## The band gap, ionisation energy and electron affinity of films that contain aluminium from calculation

The calculations used revTPSS as implemented in VASP 6.6.1. They were carried out for 13 films that contain aluminium. The table gives the resulting band gap, ionisation energy and electron affinity. Each crystal structure was first relaxed with PBEsol. The present values were calculated afterwards.

| crystal | crystal structure | film | band gap (eV) | ionisation energy (eV) | electron affinity (eV) |
|---|---|---|---|---|---|
| YAlN2(11-20) | R-3m | 9.6 Å | 1.44 | 3.21 | 1.8 |
| LiAlO2(001) | P4_12_12 | 7.8 Å | 3.96 | 6.30 | 2.3 |
| AlN(10-10) | wurtzite | 8.1 Å | 2.70 | 5.64 | 2.9 |
| InAlN2(110) | P4/mmm | 4.4 Å | 0.23 | 3.73 | 3.5 |
| TaAlO4(100) | C2/m | 11.6 Å | 4.06 | 7.65 | 3.6 |
| AlGaInAs3(11-20) | P3m1 | 4.1 Å | 1.74 | 5.35 | 3.6 |
| Al2InAs2P(100) | I-4m2 | 4.1 Å | 1.64 | 5.31 | 3.7 |
| AlInTeC(11-20) | R3m | 7.7 Å | 1.08 | 4.89 | 3.8 |
| AlBP2(11-20) | R3m | 3.5 Å | 1.70 | 5.72 | 4.0 |
| AlGa2SbAs2(100) | Imm2 | 8.3 Å | 0.73 | 4.81 | 4.1 |
| Al4Ga3In2N9(010) | – | 14 Å, In at the surface | 0.33 | 4.46 | 4.1 |
| Al3SbAs2(010) | Imm2 | 12.4 Å | 0.54 | 4.91 | 4.4 |
| AlIn2N3(010) | Imm2 | 15.2 Å | 0.58 | 5.04 | 4.5 |

Where the ionisation energy is higher, the band gap is mostly larger too. Al3SbAs2(010) does not fit this pattern when set beside YAlN2(11-20). Its ionisation energy is higher, 4.91 eV against 3.21 eV. Its band gap is smaller, 0.54 eV against 1.44 eV. The mean band gap is 0.93 eV for the 6 crystals that contain indium. For the rest it is 2.16 eV.